# Poisson's ratio, mean nearest-neighbour distance and longitudinal speed of sound of crystals that contain lithium

The table below lists the Poisson's ratio, mean nearest-neighbour distance and longitudinal speed of sound of 14 crystals that contain lithium, as calculated with PET-OMat-S in UPET.

<table>
<tr><th>crystal</th><th>structure</th><th>Poisson's ratio</th><th>mean nearest-neighbour distance (Å)</th><th>longitudinal speed of sound (km/s)</th></tr>
<tr><td>Li2FeSiO4</td><td>I-42m</td><td>0.036</td><td>1.7869</td><td>6.3</td></tr>
<tr><td>Li4P3C2N</td><td>Amm2</td><td>0.372</td><td>1.8020</td><td>5.0</td></tr>
<tr><td>Li2MoGeO6</td><td>R-3</td><td>0.218</td><td>1.9264</td><td>7.8</td></tr>
<tr><td>Li8NbO6</td><td>R-3</td><td>0.317</td><td>1.9395</td><td>7.1</td></tr>
<tr><td>Li3Co2NiO6</td><td>C2/m</td><td>0.279</td><td>1.9570</td><td>6.5</td></tr>
<tr><td>NaLiNbO2</td><td>Cm</td><td>0.293</td><td>2.1183</td><td>5.5</td></tr>
<tr><td>LiFe3Co3Si3Ge</td><td>R3m</td><td>0.299</td><td>2.3649</td><td>6.5</td></tr>
<tr><td>Li3CoNi5Ge3</td><td>Imm2</td><td>0.377</td><td>2.4342</td><td>5.0</td></tr>
<tr><td>Li4Al2Ga2Te5Se3</td><td>P1</td><td>0.282</td><td>2.5443</td><td>3.5</td></tr>
<tr><td>Li2ZnGe</td><td>F-43m</td><td>0.225</td><td>2.6674</td><td>4.7</td></tr>
<tr><td>Na3LiCl4</td><td>Pm-3m</td><td>0.233</td><td>2.7947</td><td>4.6</td></tr>
<tr><td>LiLaCdAs2</td><td>Pmmm</td><td>0.282</td><td>2.8218</td><td>3.9</td></tr>
<tr><td>LiCe2ZnIn2</td><td>P-6m2</td><td>0.249</td><td>2.8864</td><td>3.6</td></tr>
<tr><td>LiLaAg</td><td>P-6m2</td><td>0.377</td><td>2.9688</td><td>3.0</td></tr>
</table>

Crystals with a larger mean nearest-neighbour distance tend, on the whole, to have a lower longitudinal speed of sound. LiFe3Co3Si3Ge departs from this tendency. Its mean nearest-neighbour distance is larger than that of Li4P3C2N (2.3649 Å against 1.8020 Å), yet its longitudinal speed of sound is higher (6.5 km/s against 5.0 km/s). Within this set, the largest mean nearest-neighbour distance belongs to LiLaAg (2.9688 Å), while the smallest mean nearest-neighbour distance is found for Li2FeSiO4 (1.7869 Å).